Below are the Young's modulus and elastic constant C44 of 12 crystals of two elements. The values are results of SevenNet-l3i5 calculations carried out with SevenNet.

```
crystal   structure  Young's modulus (GPa)  C44 (GPa)
PtRu5           R32                  198.4         74
Ta4C5          I4/m                  386.6        130
Co7Ru        P4/mmm                  209.5        145
VPd3     Cu3Au type                  176.6         90
MnNi      CsCl type                  170.3        107
Sc6O          P-31m                  113.0         40
SrMg      CsCl type                   26.0         15
SiO2       P4_12_12                   65.7         72
GeSn       wurtzite                   45.3         16
RuSi          P2_13                  150.2        100
Mn3Pd    Cu3Au type                  181.6         84
CoPd3    Cu3Au type                  182.7        104
```

A higher Young's modulus usually goes together with a higher elastic constant C44 in this table. This does not hold for PtRu5 and MnNi: PtRu5 has the higher Young's modulus of the two, 198.4 GPa compared with 170.3 GPa, while its elastic constant C44 of 74 GPa is lower than the 107 GPa of MnNi. Co7Ru has the highest elastic constant C44 (145 GPa) and SrMg the lowest (15 GPa).